For 14 crystals that contain lithium, the minimum direct gaps below were computed with HSEsol using VASP 6.6.1. The geometries come from an earlier relaxation with PBEsol. No calculation is needed for the mean atomic mass: the formula gives it.

```
crystal,mean atomic mass (u),minimum direct gap (eV)
LiHF2 (R-3m),11.5,10.46
Li3AsO4 (Pmn2_1),20.0,6.45
Li3ICl2 (I4/mmm),36.4,5.86
Li2O (Pn-3m),10.0,4.65
LiCoO2 (R-3m),24.5,4.20
Li2CrO4 (Cmcm),18.6,3.70
LiCuI2 (Pmn2_1),81.1,3.38
LiAl4Ag3O8 (C2),35.4,2.94
Li3BiO4 (Pmn2_1),36.7,2.82
NaLi2Sb (Heusler),39.7,2.50
Li2CuAgS2 (P-6m2),41.6,1.30
LiCdAs (half-Heusler),64.8,0.68
LiTi2N3 (Cmcm),24.1,0.55
LiAuTe (P6_3/mmc),110.5,0.30
```

Of all entries, LiHF2 has the largest minimum direct gap, at 10.46 eV, while LiAuTe has the smallest, at 0.30 eV. Where the minimum direct gap is larger, the mean atomic mass tends to be lower. The trend fails for LiCuI2 against LiTi2N3. With the larger minimum direct gap (3.38 eV against 0.55 eV), LiCuI2 has the higher mean atomic mass (81.1 u against 24.1 u). A further exception concerns Li3ICl2 and Li2CrO4. Although the minimum direct gap of Li3ICl2 is larger (5.86 eV against 3.70 eV), its mean atomic mass is higher (36.4 u against 18.6 u).